Table of calculated densities of states near the Fermi level for crystals that contain molybdenum

For 12 crystals that contain molybdenum, the densities of states near the Fermi level given in the table were obtained from LDA+SOC calculations performed with GPAW. Prior to these calculations, all structures were relaxed with r2SCAN. The mean atomic mass requires no calculation, as it is fixed by the chemical formula.

| crystal | structure | mean atomic mass (u) | DOS within 0.2 eV of the Fermi level (states/eV per atom) |
|---|---|---|---|
| MoSn | P2_13 | 107.3 | 0.986 |
| CrMoSi2 | P2_1 | 51.0 | 0.898 |
| NbMo2N3 | P-6 | 54.5 | 0.800 |
| Ti3MoN2 | Imm2 | 44.6 | 0.723 |
| GaMo | P2_13 | 82.8 | 0.716 |
| MoSi | P2_13 | 62.0 | 0.683 |
| Ti3MoSi4 | Pmmm | 44.0 | 0.638 |
| GaMo2C | P6_3/mmc | 68.4 | 0.588 |
| Mo2C | Pnnm | 68.0 | 0.579 |
| NbMo3 | Cmmm | 95.2 | 0.518 |
| NbW4Mo2 | Cm | 145.7 | 0.451 |
| MoSi2 | I4/mmm | 50.7 | 0.086 |

The density of states near the Fermi level is highest for MoSn (0.986 states/eV per atom) and lowest for MoSi2 (0.086 states/eV per atom). No systematic connection between the density of states near the Fermi level and the mean atomic mass is apparent in these data.